For 10 crystals that contain nitrogen, the effective electron mass, minimum direct gap and effective hole mass were calculated with PBEsol using SIESTA 5.4.2, and the values are given below. The structures used here had been relaxed beforehand with LDA.

| crystal | electron mass (mₑ) | minimum direct gap (eV) | hole mass (mₑ) |
|---|---|---|---|
| InBN2 (P3m1) | 0.163 | 0.5 | 0.3 |
| Y6ScInN8 (C2/m) | 0.254 | 0.6 | 0.5 |
| ScInN2 (P3m1) | 0.203 | 1.2 | 0.5 |
| Y2ScInN4 (R-3m) | 0.377 | 1.4 | 0.5 |
| Lu3In2N5 (C2/m) | 0.343 | 1.5 | 0.6 |
| Sc3AlInN5 (R3m) | 0.432 | 1.6 | 0.6 |
| AlGa4InN6 (Cm) | 0.176 | 1.8 | 0.5 |
| Zr3Si3N8 (R3) | 1.130 | 2.4 | 1.4 |
| Ga3AlN4 (P3m1) | 0.219 | 2.6 | 0.5 |
| Hf3Si3N8 (R3) | 1.019 | 2.7 | 1.4 |

Where the effective hole mass is larger, the minimum direct gap is mostly larger too. This tendency is not followed by Lu3In2N5 and Ga3AlN4. Although Lu3In2N5 has the larger effective hole mass (0.6 mₑ, compared with 0.5 mₑ for Ga3AlN4), its minimum direct gap of 1.5 eV is smaller than the 2.6 eV of Ga3AlN4. The largest minimum direct gap in the table is found for Hf3Si3N8 (2.7 eV), the smallest for InBN2 (0.5 eV).